### Table of degrees of spin polarisation near the Fermi level for crystals that contain manganese

For 10 crystals that contain manganese, the table gives the degrees of spin polarisation near the Fermi level as we calculate them with PBE+U, using GPAW 26.7.0. We relax the crystal structures with PBEsol before these calculations. The column of mean atomic masses needs no calculation, since the formula fixes it.

\begin{tabular}{lrrr}
\hline
crystal & structure & degree of spin polarisation (\%) & mean atomic mass (u) \\
\hline
Li2MnCoO4 & I-4m2 & 76.7 & 24 \\
K2LiMnF6 & Fm-3m & 100.0 & 25 \\
SrMnCO2 & P4/mmm & 2.7 & 37 \\
MnZnO2 & P3m1 & 70.3 & 38 \\
Sr2MnCoO6 & P4/mmm & 47.1 & 39 \\
MnFeSO & R3m & 37.8 & 40 \\
Cs2LiMnF6 & Fm-3m & 100.0 & 44 \\
MnFeSb2O6 & R3 & 100.0 & 45 \\
La2MnFeO6 & R-3 & 100.0 & 48 \\
MnCoAg2O4 & I-4m2 & 38.4 & 49 \\
\hline
\end{tabular}

We split the table into the 3 crystals that contain lithium and the others. The mean degree of spin polarisation near the Fermi level is 92.2 % for the first group and 56.6 % for the second. We find no clear link between degree of spin polarisation near the Fermi level and mean atomic mass here.